Calculated density of states near the Fermi level and lattice parameter a of crystals of space group P4mm that contain ruthenium

Calculated with LDA in GPAW, the density of states near the Fermi level and lattice parameter a of 10 crystals of space group P4mm that contain ruthenium are collected in the table below.

| crystal | DOS within 0.2 eV of the Fermi level (states/eV per atom) | a (Å) |
|---|---|---|
| Al3NiRhRu | 0.3 | 2.9524 |
| AlGaNiRu | 0.3 | 2.9597 |
| ZrRu2MoN2 | 0.8 | 2.9556 |
| Al3CoNiRu | 0.4 | 2.9011 |
| Al3NiIrRu | 0.3 | 2.9542 |
| TaAlCoRu | 0.6 | 3.0433 |
| RuMoSi3Ge | 0.5 | 3.2115 |
| TiTaCuRu | 0.6 | 3.0140 |
| TiTaAlRu | 1.1 | 2.9229 |
| TaNb2Ru2W | 0.8 | 3.1491 |

No clear link between the lattice parameter a and the density of states near the Fermi level appears among these crystals. Averaged over the 6 crystals that contain aluminium, the lattice parameter a comes to 2.9556 Å. For the others the mean is 3.0825 Å.